# Transverse speed of sound and elastic constant C12 of crystals of space group R-3m

I ran PET-OMat-S calculations in UPET for 12 crystals of space group R-3m, and the table gives the resulting transverse speed of sound and elastic constant C12.

| crystal | transverse speed of sound (km/s) | C12 (GPa) |
|---|---|---|
| VAgTe2 | 1.07 | 37 |
| Sc2BiP | 1.98 | 57 |
| K4CuP2 | 2.07 | 12 |
| BaHfAs2 | 2.29 | 33 |
| Sc2TeSe | 2.49 | 46 |
| Ta5Al2C3 | 3.24 | 112 |
| HfNb6N7 | 3.27 | 191 |
| TaNbCN | 3.52 | 192 |
| Al4NiIrRu2 | 3.62 | 118 |
| TiNb3N4 | 3.62 | 167 |
| Zr2Hf2CN3 | 3.78 | 131 |
| TiNiSi4 | 3.96 | 95 |

TaNbCN had the highest elastic constant C12 in the table (192 GPa), and K4CuP2 had the lowest elastic constant C12 (12 GPa). Crystals with a higher elastic constant C12 mostly had a higher transverse speed of sound as well. This did not hold for HfNb6N7 compared with TiNiSi4. With a higher elastic constant C12 of 191 GPa against 95 GPa, HfNb6N7 still had a lower transverse speed of sound, 3.27 km/s against 3.96 km/s. Taking only the 3 crystals that contain niobium, I got a mean elastic constant C12 of 183 GPa. The others gave a mean of 71 GPa.